Surface energy and mean nearest-neighbour distance for a set of films that contain oxygen

The table lists the surface energy and mean nearest-neighbour distance of 17 films that contain oxygen, calculated with PET-OMAD-S+D3(BJ) in UPET 0.3.1.

```
crystal        crystal structure    film  surface energy (J/m²)  mean nearest-neighbour distance (Å)
In2O3(10-11)                R-3c   9.2 Å                    1.9                                 2.06
MgO(110)               rock salt  16.5 Å                    2.9                                 2.06
SnO2(110)                 rutile   6.7 Å                    1.4                                 2.01
MgSnO3(0001)                 R-3  14.1 Å                    1.4                                 2.00
SrNiO3(10-10)             P6_3mc   4.6 Å                    1.0                                 1.98
Mg2Sn3O8(100)               C2/m   4.9 Å                    0.9                                 1.97
LaNbO4(001)               I4_1/a  11.5 Å                    0.7                                 1.95
MgZn3O4(010)                  Cm   6.6 Å                    1.5                                 1.90
ScNbO4(100)               Pmn2_1   8.5 Å                    1.5                                 1.89
HfTiO4(010)             P2_12_12  10.1 Å                    1.7                                 1.88
Na3VO4(100)                I-42m   5.0 Å                    1.0                                 1.88
InCuO2(10-10)               R-3m   5.7 Å                    1.6                                 1.86
SnSiO4(100)               Pmn2_1   7.4 Å                    2.0                                 1.82
Cu2O(111)                  Pn-3m   9.8 Å                    1.3                                 1.82
ZrSiO4(001)               I4_1/a   8.0 Å                    1.5                                 1.73
Si2N2O(010)               Cmc2_1   5.5 Å                    2.4                                 1.64
LiBO2(110)                 I-42d   4.5 Å                    1.2                                 1.52
```

Across this table, surface energy and mean nearest-neighbour distance vary without a clear connection.